**Table of lattice parameter a and Fermi velocity for crystals of space group P-6m2**

Below are 12 crystals of space group P-6m2 with their lattice parameter a and Fermi velocity. The values come from calculations with PBE+D3(BJ), run in VASP. The mean atomic mass needs no calculation. The formula alone fixes it.

| crystal | mean atomic mass (u) | a (Å) | mean Fermi velocity (×10⁵ m/s) |
|---|---|---|---|
| InHgSeS | 106.6 | 4.68 | 7.55 |
| SnSbF | 86.5 | 4.55 | 6.99 |
| CdHgBiF | 135.2 | 4.82 | 6.06 |
| CdHgSbF | 113.4 | 4.68 | 6.01 |
| CdHgAsF | 101.7 | 4.46 | 5.87 |
| Al2SbP | 51.7 | 4.27 | 5.68 |
| CuSiN2 | 29.9 | 3.08 | 5.68 |
| HgSiN2 | 64.2 | 3.43 | 4.02 |
| AlAsPN | 36.7 | 3.75 | 3.96 |
| HgSnN2 | 86.8 | 3.65 | 3.25 |
| In2PN | 68.7 | 4.03 | 2.26 |
| BePbN2 | 61.1 | 3.46 | 2.21 |

InHgSeS has the highest Fermi velocity in the table, 7.55 ×10⁵ m/s. BePbN2 has the lowest Fermi velocity, 2.21 ×10⁵ m/s. In general, the higher the Fermi velocity, the larger the lattice parameter a. One exception is CuSiN2 against In2PN. CuSiN2 has the higher Fermi velocity (5.68 ×10⁵ m/s against 2.26 ×10⁵ m/s), but its lattice parameter a is smaller: 3.08 Å against 4.03 Å. Crystals that contain nitrogen, 6 of them, have a mean Fermi velocity of 3.56 ×10⁵ m/s. The remaining ones have a mean of 6.36 ×10⁵ m/s. The Fermi velocity climbs steadily in the series CdHgAsF 5.87 ×10⁵ m/s, CdHgSbF 6.01 ×10⁵ m/s, CdHgBiF 6.06 ×10⁵ m/s, in which one element moves down its group.